VASP calculations with PBE+rVV10L give the mean nearest-neighbour distance and band gap listed here for 7 sheets that contain antimony.

| crystal | form | mean nearest-neighbour distance (Å) | band gap (eV) |
|---|---|---|---|
| SnBiSbTe4 | single layer | 3.0874 | 0.68 |
| BiSbTe3 | 2 layers | 3.0759 | 0.44 |
| BiSbTe2Se | single layer | 3.0268 | 0.72 |
| InSbTe2Se | single layer | 2.9452 | 0.53 |
| NbSbSe4 | single layer | 2.6345 | 0.00 |
| TaSbSe4 | single layer | 2.6318 | 0.00 |
| VSbSe4 | single layer | 2.5609 | 0.00 |

The mean nearest-neighbour distance and the band gap tend to rise together: a larger mean nearest-neighbour distance mostly comes with a larger band gap. An exception: SnBiSbTe4 has a larger mean nearest-neighbour distance than BiSbTe2Se (3.0874 Å against 3.0268 Å), while its band gap is smaller (0.68 eV against 0.72 eV). Mean band gap: 0.59 eV for the 4 crystals that contain tellurium, 0.00 eV for the rest.